Mean nearest-neighbour distance, work function and density of states near the Fermi level calculated for films that contain zinc

I calculated the mean nearest-neighbour distance, work function and density of states near the Fermi level of 17 films that contain zinc with PBEsol, using the unnamed plane-wave code, and collected the results in the following table.

| crystal | crystal structure | film | mean nearest-neighbour distance (Å) | work function (eV) | DOS within 0.2 eV of the Fermi level (states/eV per atom) |
|---|---|---|---|---|---|
| Th4ZnAg(101) | – | 9 Å, Zn at the surface | 3.013 | 3.385 | 1.4 |
| Th3Zn4Hg2(11-20) | – | 7 Å, Zn at the surface | 2.837 | 3.688 | 1.1 |
| BaZnPdSb2(110) | P4/nmm | 9.5 Å | 2.818 | 3.647 | 0.4 |
| Zr6ZnSb2(10-10) | P-62m | 13.2 Å | 2.816 | 3.765 | 1.0 |
| Lu4Zn2CuIr(10-10) | R-3m | 6.9 Å | 2.787 | 3.407 | 0.6 |
| Zn2Al7(10-10) | P-31m | 4.2 Å | 2.778 | 4.350 | 0.5 |
| Zn2Al21Ag5(11-20) | – | 10 Å, Zn at the surface | 2.719 | 4.137 | 0.5 |
| SrZnGaPt(11-20) | R3m | 10.9 Å | 2.654 | 3.633 | 0.5 |
| ScZnPd(100) | Cmcm | 8.5 Å | 2.633 | 4.072 | 0.7 |
| Zn2Ag(10-10) | P6_3/mmc | 8.8 Å | 2.562 | 4.354 | 0.4 |
| Zn3Ga3CuAu2(10-10) | – | 12 Å, Cu at the surface | 2.555 | 4.574 | 0.4 |
| ZnSiSb2(11-20) | R3m | 6.4 Å | 2.552 | 4.916 | 0.5 |
| Zn3Ru(100) | – | 7 Å, Zn at the surface | 2.543 | 4.418 | 0.6 |
| Zn4CoNiPt2(110) | – | 9 Å, Co at the surface | 2.517 | 4.951 | 0.7 |
| CaZnNiP2(100) | I-4m2 | 3.9 Å | 2.351 | 4.415 | 0.7 |
| ZnAlIr4B4(110) | C2/m | 5.7 Å | 2.135 | 4.757 | 0.6 |
| Mn2ZnO6(10-10) | P-31m | 12.4 Å | 1.764 | 6.993 | 0.3 |

Of all the crystals in the table, Mn2ZnO6(10-10) had the largest work function (6.993 eV), and Th4ZnAg(101) had the smallest work function (3.385 eV). I found that a larger mean nearest-neighbour distance usually went together with a smaller work function.

This did not hold for Th3Zn4Hg2(11-20) and Lu4Zn2CuIr(10-10). The mean nearest-neighbour distance of Th3Zn4Hg2(11-20) was larger, 2.837 Å against 2.787 Å, yet its work function was larger, 3.688 eV against 3.407 eV. A second departure from the tendency appeared for Zr6ZnSb2(10-10) against SrZnGaPt(11-20). The larger mean nearest-neighbour distance belonged to Zr6ZnSb2(10-10) (2.816 Å, compared with 2.654 Å for SrZnGaPt(11-20)), but the work function we calculated for Zr6ZnSb2(10-10) (3.765 eV) is larger than that for SrZnGaPt(11-20) (3.633 eV).